The mean nearest-neighbour distance and elastic constant C33 of 12 crystals of space group P-3m1 were calculated with EAM in LAMMPS 22 Jul 2025, and the results are collected in the following table.

```
crystal   mean nearest-neighbour distance (Å)  C33 (GPa)
Fe3Co2Pt                                 2.44        405
Fe2Ni3                                   2.46        342
Fe3Co2Pd                                 2.47        337
Fe3Co2Ni                                 2.45        330
FeCoNi2                                  2.50        318
FeCo3                                    2.51        307
Co2NiCu3                                 2.51        258
CoCuPd                                   2.59        253
Fe5Ni                                    2.54        236
Cu9Au2Pt                                 2.60        180
Ag5Pt                                    2.82        164
AlCu2Pt                                  2.62         99
```

With 405 GPa, Fe3Co2Pt has the highest elastic constant C33 of all entries, whereas the elastic constant C33 of AlCu2Pt, 99 GPa, is the lowest. A larger mean nearest-neighbour distance is, for most entries, accompanied by a lower elastic constant C33. This does not apply to every pair. Fe2Ni3 has a larger mean nearest-neighbour distance than Fe3Co2Ni (2.46 Å and 2.45 Å) and nevertheless a higher elastic constant C33 (342 GPa and 330 GPa).